# Calculated distance to the site's neighbours and substitution energy of point defects in crystals that contain nitrogen

This table gives 15 point defects in crystals that contain nitrogen and their distance to the site's neighbours and substitution energy. All values come from PET-OMat-S calculations run in UPET.

| crystal | crystal structure | defect | mean distance to neighbours (Å) | substitution energy (eV) |
|---|---|---|---|---|
| HfTi2N3 | P-3m1 | Sn-doped, cell of 24 atoms | 2.1881 | 6.62 |
| ScInN2 | R-3m | Pb-doped, cell of 28 atoms | 2.4264 | 6.50 |
| Ti2InN | P6_3/mmc | Se-doped, cell of 32 atoms | 2.3852 | 3.68 |
| InAlN2 | P3m1 | Fe-doped, +1.6% biaxial strain in the (0001) plane, cell of 36 atoms | 2.0735 | 3.60 |
| AlBN2 | P3m1 | Ge-doped, cell of 36 atoms | 1.8320 | 3.10 |
| AlGa2PN2 | Cm | Sn-doped, cell of 36 atoms | 2.6158 | 2.90 |
| Sc3ZrN4 | Pm-3m | C-doped, cell of 32 atoms | 2.2672 | 2.86 |
| Zr5TiN6 | Pmmm | Nb-doped, cell of 24 atoms | 2.2688 | 1.61 |
| GaN | wurtzite | Ta-doped, +0.75% biaxial strain in the (0001) plane, cell of 36 atoms | 2.0073 | 1.32 |
| Si3N4 | I-43d | Al-doped, cell of 28 atoms | 1.8749 | 0.65 |
| Si2GeN4 | Pm | Al-doped, cell of 42 atoms | 1.8623 | 0.44 |
| MoN | P6_3/mmc | C-doped, cell of 32 atoms | 2.1658 | 0.39 |
| Al2Ga2PN3 | P3m1 | Se-doped, cell of 32 atoms | 2.3891 | 0.07 |
| Hf3N2 | R-3m | Zr-doped, cell of 35 atoms | 2.3142 | 0.03 |
| W3Mo2N5 | Cm | Cr-doped, cell of 30 atoms | 2.2143 | -0.98 |

No clear link between the distance to the site's neighbours and the substitution energy appears in these data. The distance to the site's neighbours is almost equal for Sn-doped HfTi2N3 (2.1881 Å) and C-doped MoN (2.1658 Å). The substitution energy is not: 6.62 eV against 0.39 eV.

Each defect is neutral. Its energy is given for atoms exchanged with the pure elements.